The band gap and volume per atom tabulated here were calculated for 13 crystals that contain oxygen. The calculations used PBE and were run in VASP 6.6.1.

| crystal | structure | band gap (eV) | volume per atom (Å³) |
|---|---|---|---|
| Hf3NbO8 | Amm2 | 0.000 | 11.123 |
| Sr2VAlO6 | P4/mmm | 0.000 | 11.360 |
| LaYScAlO6 | R3 | 4.495 | 12.041 |
| LaGa2BiO6 | R32 | 2.378 | 12.134 |
| Mg2Cd3O5 | C2/m | 0.393 | 12.175 |
| Al2WSnO8 | Cm | 1.998 | 12.216 |
| LiScNb2O6 | P4/mmm | 0.000 | 12.530 |
| Sr3V2O7 | I4/mmm | 0.000 | 12.684 |
| GaInO2 | P6_3/mmc | 0.000 | 13.288 |
| Zr4Al2CO | P-3m1 | 0.000 | 16.854 |
| Y4PClO4 | C2/m | 0.754 | 18.121 |
| BaSeO4 | F-43m | 3.314 | 19.153 |
| YBiTeO2 | I4mm | 0.756 | 20.063 |

In this table the volume per atom and the band gap vary without any obvious connection to one another. LaYScAlO6 and Mg2Cd3O5 are practically level in volume per atom, with 12.041 Å³ and 12.175 Å³, yet their band gap differs clearly, being 4.495 eV for the former and 0.393 eV for the latter.